Calculated volume per atom, transverse speed of sound and shear modulus are given for 14 crystals that contain zinc, using Stillinger-Weber as implemented in LAMMPS 22 Jul 2025. Some of these crystals exist only on paper, and calculations of this type cannot tell whether all of them can be made.

```
crystal            volume per atom (Å³)  transverse speed of sound (km/s)  shear modulus (GPa)
Zn4TeSeS2 (Amm2)                  22.91                              2.71                35.33
ZnCd2S3 (Imm2)                    23.01                              2.70                33.94
Zn8TeSe2S5 (Pm)                   21.84                              2.71                33.81
ZnCd2Se3 (P3m1)                   25.89                              2.31                30.11
ZnCd2Hg2S5 (Imm2)                 23.83                              2.21                29.06
Zn7SeS6 (Imm2)                    20.30                              2.47                25.92
Zn4Te3Se (R3m)                    26.93                              2.15                25.80
Zn3CdTe3Se (R3m)                  28.22                              2.11                25.20
ZnCd4Te3Se2 (R3m)                 30.27                              2.04                24.20
ZnCd3Te3S (R3m)                   30.03                              2.01                22.88
ZnCd3Te3Se (Amm2)                 30.90                              1.96                22.22
Zn3Cd5Te8 (Cm)                    31.77                              1.87                20.37
Zn4HgTe5 (R3m)                    29.38                              1.73                18.72
ZnHg8Te6S3 (P31m)                 29.93                              1.48                17.10
```

The data show a tendency for transverse speed of sound to be lower where volume per atom is larger. An exception is ZnCd4Te3Se2, whose volume per atom of 30.27 Å³ exceeds that of Zn4HgTe5 (29.38 Å³), yet whose transverse speed of sound (2.04 km/s) is higher than that of Zn4HgTe5 (1.73 km/s). A mean volume per atom of 28.22 Å³ is found for the 10 crystals that contain tellurium. The remaining crystals average 23.26 Å³.